## Computed volume per atom, birefringence and band gap for crystals that contain iodine

Each row of the table is one of 10 crystals that contain iodine, and the columns give the volume per atom, birefringence and band gap. These values were obtained by calculation with PBEsol in the unnamed plane-wave code.

| crystal | structure | volume per atom (Å³) | birefringence, extraordinary less ordinary index | band gap (eV) |
|---|---|---|---|---|
| NaI | rock salt | 32.8 | 0.0000 | 3.59 |
| InI3O9 | P6_3 | 15.7 | -0.1254 | 3.19 |
| AlGaI6O18 | P3 | 14.0 | -0.0822 | 3.12 |
| GaI3O9 | P6_3 | 14.2 | -0.0911 | 3.11 |
| Cs2GePbI6 | Fm-3m | 44.1 | 0.0000 | 0.75 |
| K4IBr2Cl | I4/mmm | 31.5 | -0.0075 | 3.82 |
| Na6CdI8 | Fm-3m | 34.5 | 0.0000 | 2.57 |
| TlI | rock salt | 40.8 | 0.0000 | 1.77 |
| AlI3O9 | P6_3 | 13.7 | -0.0769 | 3.14 |
| NaLi3I4 | Pm-3m | 27.7 | 0.0000 | 4.04 |

In AlI3O9 -0.0769, GaI3O9 -0.0911, InI3O9 -0.1254, a single element is replaced by the next one down its group each time, and the birefringence goes down with each replacement. A crystal with a higher birefringence will, more often than not, also have a larger volume per atom. The trend breaks for AlI3O9 and InI3O9: AlI3O9 has a higher birefringence (-0.0769, against -0.1254 for InI3O9), but the volume per atom of AlI3O9 is smaller, at 13.7 Å³ against 15.7 Å³. The 4 crystals that contain oxygen have a mean birefringence of -0.0939. For the others the mean is -0.0013.